**Elastic constant C44, lattice parameter a and Poisson's ratio of crystals with the cubic perovskite structure**

All the values in the table below come from calculations, not measurements: LDA in SIESTA was used to work out the elastic constant C44, lattice parameter a and Poisson's ratio of 10 crystals with the cubic perovskite structure.

```
crystal,C44 (GPa),a (Å),Poisson's ratio
PbTiO3,108.71,3.89,0.278
BaNbO3,89.07,4.05,0.276
SrNbO3,65.72,3.99,0.301
RbMgF3,55.44,3.98,0.243
KMgF3,49.23,3.91,0.247
CaNbO3,36.32,3.96,0.348
ZnTlF3,35.38,4.05,0.332
KCoF3,32.33,3.96,0.321
SrGeS3,23.34,4.75,0.302
RbAgF3,16.09,4.27,0.364
```

There is a tendency here: the higher the elastic constant C44, the lower the Poisson's ratio. It does not hold for every pair. Compare PbTiO3 with RbMgF3. Although PbTiO3 has the higher elastic constant C44 of the two (108.71 GPa and 55.44 GPa), its Poisson's ratio of 0.278 is higher than the 0.243 of RbMgF3.

We see this again for CaNbO3 and SrGeS3. Here CaNbO3 has the higher elastic constant C44, 36.32 GPa compared with 23.34 GPa for SrGeS3. Even so, its Poisson's ratio is higher, at 0.348 as opposed to 0.302. For CaNbO3 36.32 GPa, SrNbO3 65.72 GPa, BaNbO3 89.07 GPa, where a single element moves down its group, the elastic constant C44 rises steadily from one crystal to the next.